**Computed band gap and effective hole mass of crystals that contain rubidium**

The table lists band gap and effective hole mass for 7 crystals that contain rubidium. I calculated all values with LDA in SIESTA. I relaxed all crystal structures with PBEsol before these calculations.

| crystal | structure | band gap (eV) | hole mass (mₑ) |
|---|---|---|---|
| Rb3Ca2Cl7 | I4/mmm | 4.7 | 2.041 |
| Rb2GeSe3 | C2/m | 1.3 | 1.599 |
| Rb2TeI3Cl3 | R3m | 1.7 | 0.951 |
| RbInS2 | I-42d | 1.8 | 0.745 |
| Rb3Ga4TlTe4Se4 | C222 | 1.2 | 0.659 |
| RbGa4Tl3Te4Se4 | C222 | 0.7 | 0.453 |
| Rb2CaHfSe4 | C2/m | 0.8 | 0.402 |

Of all entries, Rb3Ca2Cl7 has the largest effective hole mass (2.041 mₑ) and Rb2CaHfSe4 the smallest (0.402 mₑ). A larger effective hole mass tends to go with a larger band gap, though not in every case. Compare Rb2GeSe3 and RbInS2. The effective hole mass of Rb2GeSe3 is larger (1.599 mₑ against 0.745 mₑ), but its band gap, 1.3 eV, is smaller than that of RbInS2, 1.8 eV.